# Computed density and volume per atom for crystals of space group P2_1/c

The following table presents calculated values of the density and volume per atom for 7 crystals of space group P2_1/c. The calculations were performed in MACE 0.3.16 with MACE-MPA-0+D3(BJ). The mean atomic mass requires no calculation. It is obtained from the formula of each crystal.

```
crystal  density (g/cm³)  mean atomic mass (u)  volume per atom (Å³)
YTaO4              7.337                  55.6                  12.6
ZrSiO4             4.981                  30.6                  10.2
GeBr4              3.660                  78.4                  35.6
AlH3O3             2.538                  11.1                   7.3
Sn5O6              5.877                  62.7                  17.7
SiS2               2.200                  30.7                  23.2
TiGeO4             5.109                  30.7                  10.0
```

A tendency can be observed for the volume per atom to be larger in crystals whose mean atomic mass is higher, though not without exceptions. The tendency does not hold for YTaO4 and SiS2. The mean atomic mass is 55.6 u for YTaO4 and 30.7 u for SiS2, but the volume per atom of YTaO4, 12.6 Å³, is smaller than the 23.2 Å³ of SiS2. With values of 30.6 u and 30.7 u, ZrSiO4 and SiS2 are nearly alike in mean atomic mass, whereas their volume per atom of 10.2 Å³ and 23.2 Å³ sets them clearly apart.